## Sheets that contain germanium: ionisation energy, minimum direct gap and electron affinity

Below are 12 sheets that contain germanium. Their ionisation energy, minimum direct gap and electron affinity come from calculations with r2SCAN+rVV10 in VASP. The structures used here come from an earlier relaxation with rev-vdW-DF2.

| crystal | form | ionisation energy (eV) | minimum direct gap (eV) | electron affinity (eV) |
|---|---|---|---|---|
| GeSe | single layer | 4.6 | 1.3 | 3.34 |
| GePbO2 | 2 layers | 4.8 | 2.9 | 2.47 |
| Ge4SeS3 | single layer | 4.8 | 1.4 | 3.40 |
| Ge3SnSe4 | 2 layers | 4.8 | 1.3 | 3.71 |
| GeSnSe2 | single layer | 4.9 | 1.4 | 3.92 |
| GeSnS2 | single layer | 5.0 | 1.9 | 3.81 |
| GeSnBi4Te8 | single layer | 5.1 | 1.1 | 4.24 |
| GeS | single layer | 5.3 | 2.0 | 3.28 |
| Ge2BrN | 2 layers | 5.4 | 1.3 | 4.40 |
| GeSnPCl | single layer | 5.8 | 1.6 | 4.48 |
| Sc2Ge2Se5 | 2 layers | 6.0 | 1.0 | 4.92 |
| Sc2Ge2S5 | single layer | 6.2 | 1.2 | 5.01 |

Crystals with a larger electron affinity mostly have a higher ionisation energy as well. This is a trend, not a strict rule. An exception is Ge3SnSe4. Its electron affinity is larger than that of GeS, at 3.71 eV against 3.28 eV. Its ionisation energy is lower, though, at 4.8 eV against 5.3 eV. In the table, the ionisation energy ranges from 4.6 eV for GeSe to 6.2 eV for Sc2Ge2S5. So Sc2Ge2S5 has the highest ionisation energy and GeSe the lowest ionisation energy.